Gap between filled and empty levels and defect formation energy of point defects in crystals that contain tellurium

The table lists the gap between filled and empty levels and defect formation energy of 7 point defects in crystals that contain tellurium, calculated with PBEsol in VASP 6.6.1.

| crystal | crystal structure | defect | gap between filled and empty levels (eV) | defect formation energy (eV) |
|---|---|---|---|---|
| Zn3Hg3TeSe5 | P3m1 | Hg vacancy (next to 1 Se and 3 Te), cell of 35 atoms | 0.00 | 0.310 |
| Ge3Sn2Te2Se3 | Cm | Ge vacancy (site 1 of 3), cell of 29 atoms | 0.00 | 0.496 |
| Bi2Sb2Te5Se | – | Te vacancy (next to 2 Bi and 1 Sb), sheet, cell of 19 atoms | 0.35 | 1.180 |
| InBi2SbTe6 | – | Te vacancy (site 4 of 6), sheet, cell of 19 atoms | 0.00 | 1.749 |
| MgZn2Cd3Te6 | P3m1 | Te vacancy (site 4 of 6), cell of 35 atoms | 0.74 | 2.476 |
| ZnCd5Te3Se3 | Cm | Se vacancy (site 2 of 3), cell of 35 atoms | 0.79 | 2.558 |
| Cd6TeSe5 | Cm | Se vacancy (site 5 of 5), cell of 23 atoms | 0.76 | 2.743 |

Defect formation energy: maximum 2.743 eV (the Se vacancy in Cd6TeSe5), minimum 0.310 eV (the Hg vacancy in Zn3Hg3TeSe5). Crystals with a larger gap between filled and empty levels mostly have a higher defect formation energy as well. An exception: the gap between filled and empty levels of the Te vacancy in Bi2Sb2Te5Se is larger than that of the Te vacancy in InBi2SbTe6 (0.35 eV against 0.00 eV), but its defect formation energy is lower (1.180 eV against 1.749 eV). Of the crystals, 3 contain cadmium. Their mean defect formation energy is 2.592 eV, against 0.934 eV for the others.

The defects are neutral, and their energies are for atoms exchanged with the pure elements.